### Computed density of states near the Fermi level, distance to the site's neighbours, change in volume per atom and substitution energy of selected point defects in crystals that contain lanthanum

For 12 point defects in crystals that contain lanthanum, density of states near the Fermi level, distance to the site's neighbours, change in volume per atom and substitution energy were computed at the r2SCAN level using VASP 6.6.1 and are summarized in the table.

```
crystal    crystal structure                      defect  DOS within 0.4 eV of the Fermi level (states/eV per atom)  mean distance to neighbours (Å)  change in volume (%)  substitution energy (eV)
LaZn               CsCl type  In-doped, cell of 32 atoms                                                       0.93                             3.35                  1.03                     -0.50
LaBC                    I4mm  Lu-doped, cell of 24 atoms                                                       0.19                             2.76                 -2.91                     -0.13
La3Al11                 Immm  Sn-doped, cell of 28 atoms                                                       0.37                             3.16                  1.48                      0.14
BaLaAuSi3               Amm2  Bi-doped, cell of 24 atoms                                                       0.43                             2.79                  3.41                      0.14
LaRu4P12                Im-3  Co-doped, cell of 34 atoms                                                       0.17                             2.30                 -1.14                      0.22
LaRuSi                P4/nmm  Sb-doped, cell of 24 atoms                                                       0.63                             2.67                  1.92                      0.28
La2BiO2               I4/mmm  Pb-doped, cell of 25 atoms                                                       0.20                             3.94                  0.67                      0.70
LaVGe3              P6_3/mmc  Ba-doped, cell of 30 atoms                                                       0.43                             3.23                  1.25                      1.20
LaAu                    Cmcm  Zr-doped, cell of 24 atoms                                                       0.76                             3.00                 -2.40                      1.23
LaIrSi3                 I4mm  Ba-doped, cell of 25 atoms                                                       0.29                             3.32                  1.35                      1.64
La3AlO                 Pm-3m   N-doped, cell of 40 atoms                                                       0.59                             2.50                  0.47                      2.71
LaTi2BiO6                R32  Cl-doped, cell of 30 atoms                                                       0.44                             2.53                  5.62                      3.21
```

The substitution energy ranges from -0.50 eV for In-doped LaZn to 3.21 eV for Cl-doped LaTi2BiO6. Distance to the site's neighbours varies independently of substitution energy across the listed crystals, as far as the table shows.

The defects considered carry no charge, and the elemental phases serve as the source and sink of exchanged atoms.